The table lists the calculated elastic constant C33 and Debye temperature of 10 crystals that contain lithium. All values were obtained with PET-MAD-S 1.6 in UPET 0.3.1.

```
crystal	C33 (GPa)	elastic Debye temperature (K)
Li2AlInTe4 (I-4)	39.37	178.57
LiIn3Sb2Te2 (P-4m2)	39.87	178.72
LiSbTe2 (P-3m1)	45.60	188.87
SrLi4Se2Br2 (P4/mmm)	39.42	222.21
LiAgCl2 (R-3m)	66.16	236.65
NaLiBrCl (R3m)	51.91	278.53
Li2AlInS4 (I-4)	63.95	331.31
LiAgH3 (R3c)	69.10	372.94
LiAlGeO4 (I-4)	115.14	479.20
Li8GeO6 (P6_3cm)	146.60	718.67
```

With 718.67 K, Li8GeO6 has the highest Debye temperature of all crystals in the table, whereas the Debye temperature of Li2AlInTe4 is lowest, at 178.57 K. The Debye temperatures and elastic constants C33 in the table are broadly correlated: crystals with a higher Debye temperature mostly show a higher elastic constant C33. One deviation from the trend is found when SrLi4Se2Br2 is compared with LiIn3Sb2Te2: with a higher Debye temperature (222.21 K against 178.72 K), SrLi4Se2Br2 nevertheless has an elastic constant C33 that is lower (39.42 GPa against 39.87 GPa). Among the crystals in the table, 3 contain tellurium. Their mean Debye temperature is 182.05 K, while that of the others is 377.07 K.